This table collects calculated maximum gap near the Fermi level and maximum atomic spin moment for 20 point defects in crystals that contain oxygen, obtained with PBE in GPAW 26.7.0.

```
crystal,crystal structure,defect,max. gap near the Fermi level (eV),max. spin moment of an atom (μB)
LaNbO4,I4_1/a,"Ti-doped, cell of 24 atoms",3.953,0.10
SiGeN2O,Cm,"B-doped, cell of 30 atoms",3.174,0.12
Cs2BiSbO4,C2,25% N,1.494,0.14
Pt3PO4F3,R3,12.5% N,0.619,0.15
Al2O3,C2/m,"H interstitial, cell of 31 atoms",1.592,0.17
MgCdSn2O6,R3,"Cd vacancy, cell of 39 atoms",1.750,0.20
SiO2,C2,"H-doped, cell of 24 atoms",3.610,0.20
MgZn3O4,Pmm2,"N-doped, cell of 32 atoms",0.731,0.21
ZrP2O7,Pa-3,"N-doped, cell of 40 atoms",3.776,0.22
AlBO3,R-3c,"Ge-doped, cell of 40 atoms",3.282,0.26
ScInO3,R32,"Sc vacancy, cell of 39 atoms",2.681,0.29
MgSiO3,C2/m,"Ag-doped, cell of 30 atoms",2.442,0.40
Zr3HfO8,I-42m,"Zr vacancy (site 2 of 2), cell of 23 atoms",3.562,0.42
LuYO3,R32,"Y vacancy, cell of 29 atoms",3.866,0.44
LaYNb2O8,C2,"H-doped, cell of 24 atoms",3.067,0.61
Ba3SrNb2O9,P-3m1,"Mo-doped, cell of 30 atoms",2.062,0.68
ZrO2,P4_2/nmc,"Nb-doped, cell of 24 atoms",3.314,0.70
SnSe2O6,Pa-3,"V-doped, cell of 36 atoms",1.903,0.94
Mg2NbAlO6,R3,"Fe-doped, cell of 40 atoms",1.451,3.46
Ti3MnO8,P6_3mc,"Ta-doped, cell of 24 atoms",0.978,3.50
```

Across the table, knowing the maximum gap near the Fermi level of a crystal says little about its maximum atomic spin moment. The largest maximum atomic spin moment in the table belongs to Ta-doped Ti3MnO8 (3.50 μB), the smallest to Ti-doped LaNbO4 (0.10 μB).